Point defects in crystals that contain aluminium and their calculated density of states near the Fermi level, distance to the site's neighbours and change in volume per atom

This table gives the density of states near the Fermi level, distance to the site's neighbours and change in volume per atom of 9 point defects in crystals that contain aluminium, as obtained from PBEsol calculations carried out in VASP.

\begin{tabular}{lrrrrr}
\hline
crystal & crystal structure & defect & DOS within 0.4 eV of the Fermi level (states/eV per atom) & mean distance to neighbours (Å) & change in volume (\%) \\
\hline
Hf4AlN3 & P6\_3/mmc & 16.7\% C & 0.245 & 2.234 & 1.13 \\
AlPd & CsCl type & Mg-doped, cell of 32 atoms & 0.315 & 2.702 & 0.54 \\
TiTaAl6 & Cmmm & Sc-doped, cell of 32 atoms & 0.326 & 2.858 & 1.23 \\
Al5Ni2Cu3 & Cm & 25\% Co & 0.326 & 2.557 & -0.15 \\
Hf3Al2WC2 & P3m1 & Si-doped, cell of 32 atoms & 0.338 & 2.408 & 3.45 \\
ZnAl6Pd & Pmmm & 16.7\% Au & 0.351 & 2.770 & 0.46 \\
Al2CuIr & P6\_3mc & Co-doped, cell of 32 atoms & 0.427 & 2.552 & -1.24 \\
Al2NiRu & P4/mmm & 25\% Fe & 0.499 & 2.689 & -0.39 \\
ScAl2 & cubic Laves & Hf-doped, cell of 24 atoms & 0.527 & 3.133 & -0.72 \\
\hline
\end{tabular}

- In most cases, a larger change in volume per atom goes together with a lower density of states near the Fermi level.
- Si-doped Hf3Al2WC2 is an exception to this trend: its change in volume per atom is larger than that of Mg-doped AlPd (3.45 % against 0.54 %), yet its density of states near the Fermi level is higher (0.338 states/eV per atom against 0.315 states/eV per atom).
- At the two ends of the range in density of states near the Fermi level are Hf-doped ScAl2, with 0.527 states/eV per atom, and Hf4AlN3 with 16.7% C, with 0.245 states/eV per atom.